The values below are effective electron mass, volume per atom and effective hole mass of 8 crystals of space group P3m1, computed with r2SCAN as implemented in the unnamed plane-wave code.

```
crystal    electron mass (mₑ)  volume per atom (Å³)  hole mass (mₑ)
AlBN2                     0.9                   8.2            0.89
Si5PbC6                   0.4                  11.5            0.62
Al3As2P                   0.3                  22.1            0.30
Si7Ge5                    0.3                  21.2            0.16
Y3Ga2InN6                 0.2                  15.5            0.75
Zn6SeS5                   0.2                  20.1            0.46
Y4AlGaAs6                 0.1                  29.9            0.26
Ga5In3N8                  0.1                  12.9            0.45
```

Of all entries, Y4AlGaAs6 has the largest volume per atom, 29.9 Å³, and AlBN2 the smallest, 8.2 Å³. Crystals with a larger effective hole mass mostly have a smaller volume per atom, though not without exception. Compare Al3As2P and Si7Ge5: the effective hole mass is 0.30 mₑ for Al3As2P and 0.16 mₑ for Si7Ge5, yet the volume per atom of Al3As2P, 22.1 Å³, is larger than that of Si7Ge5, 21.2 Å³. The 3 crystals that contain nitrogen have a mean volume per atom of 12.2 Å³, the others a mean of 21.0 Å³.